## Effective electron mass, mean nearest-neighbour distance and effective hole mass of crystals of space group R3

The effective electron mass, mean nearest-neighbour distance and effective hole mass given below for 10 crystals of space group R3 come from calculations with PBEsol in VASP 6.6.1.

```
crystal     electron mass (mₑ)  mean nearest-neighbour distance (Å)  hole mass (mₑ)
La2ScAlO6                 0.93                                2.048            1.89
YScIn2O6                  0.33                                2.112            1.52
MgZn5Te6                  0.10                                2.641            0.25
La3ScO6                   0.79                                2.206            2.07
Cd2GeSnO6                 0.16                                1.987            1.98
GaIn6P7                   0.05                                2.477            0.13
MgTi2GeO6                 2.23                                1.933            5.60
Sc2AlGaS6                 1.06                                2.405            0.40
LiZr2BiO6                 0.71                                2.088            2.92
MgCdGePbO6                0.19                                1.986            1.84
```

At one end of the range sits MgZn5Te6, whose mean nearest-neighbour distance is 2.641 Å, and at the other end sits MgTi2GeO6, with 1.933 Å. On the whole, crystals with a larger effective hole mass tend to have a smaller mean nearest-neighbour distance, although the trend is not without exceptions. La3ScO6 and MgCdGePbO6 run against this tendency. Although the effective hole mass of La3ScO6 is larger, 2.07 mₑ as against 1.84 mₑ, its mean nearest-neighbour distance (2.206 Å) is larger than that of MgCdGePbO6 (1.986 Å).